Here are 10 crystals of four elements. Their formation energy and density were calculated with PBE in VASP.

| crystal | structure | formation energy (eV/atom) | density (g/cm³) |
|---|---|---|---|
| Al5Ga3SbP7 | Cm | -0.4563 | 3.237 |
| Si4Ge4SnC3 | Cm | 0.3917 | 4.532 |
| Mg3Si2SnN6 | P31m | -0.6763 | 3.830 |
| LiZr2GaO6 | P4/mmm | -2.1482 | 4.220 |
| PdRuSiGe | Pmn2_1 | -0.4775 | 8.582 |
| NbVAg2O6 | R3 | -1.7135 | 6.259 |
| TiAl4Co2Mo | Pmm2 | -0.2026 | 5.395 |
| Cu2GeBiP | P4mm | 0.1276 | 7.040 |
| Y3Sc3InN7 | R3m | -1.4770 | 5.562 |
| Y2GaInN4 | P-42m | -0.7277 | 5.413 |

The formation energy says little about the density here.

PBE usually gives volumes slightly larger than measured, and so densities slightly too low. Whether every crystal here can actually be made is not something these calculations tell you. Some are purely hypothetical.